Below are 11 crystals of space group R-3m. For each, the density of states near the Fermi level, formation energy and volume per atom are given. The values come from PBEsol calculations in Quantum ESPRESSO 7.5.

| crystal | DOS within 0.2 eV of the Fermi level (states/eV per atom) | formation energy (eV/atom) | volume per atom (Å³) |
|---|---|---|---|
| Co2PF | 0.680 | -0.58 | 10.1 |
| NaInH4 | 0.118 | 0.19 | 11.2 |
| Hf2CN | 0.220 | -1.55 | 11.8 |
| FeRu | 1.222 | 0.18 | 12.2 |
| Zr2HC | 0.492 | -0.78 | 12.5 |
| AgAuO2 | 0.450 | 0.09 | 15.0 |
| PdRuSi4 | 0.343 | -0.35 | 15.3 |
| Ta2Nb2WSi5 | 0.631 | -0.03 | 16.3 |
| Li3In2 | 0.208 | -0.33 | 18.5 |
| In2AsP | 0.528 | -0.05 | 21.4 |
| ZnCdTe2 | 0.469 | -0.20 | 24.8 |

In this table the volume per atom and the formation energy show no clear relation. The volume per atom ranges from 10.1 Å³ for Co2PF to 24.8 Å³ for ZnCdTe2.